**Calculated work function and density of states near the Fermi level of films with (11-20) faces**

The table below lists the work function and density of states near the Fermi level of 6 films with (11-20) faces. All values were calculated with MS2 in GPAW. The crystal structures used here were relaxed beforehand with PBE.

| crystal | crystal structure | film | work function (eV) | DOS within 0.2 eV of the Fermi level (states/eV per atom) |
|---|---|---|---|---|
| VB2(11-20) | P6/mmm | 4.5 Å | 5.3 | 0.5 |
| ZnSiAsP(11-20) | R3m | 9.7 Å | 4.9 | 0.2 |
| PdSe(11-20) | NiAs type | 3.9 Å | 4.8 | 0.9 |
| W6Mo(11-20) | R-3 | 17.9 Å | 4.5 | 0.6 |
| TiSiN2(11-20) | R-3m | 8.3 Å | 4.3 | 0.3 |
| ZrTaCN(11-20) | R3m | 6.4 Å | 3.5 | 0.4 |

There is no clear connection here between the work function and the density of states near the Fermi level. The density of states near the Fermi level ranges from 0.2 states/eV per atom for ZnSiAsP(11-20) to 0.9 states/eV per atom for PdSe(11-20).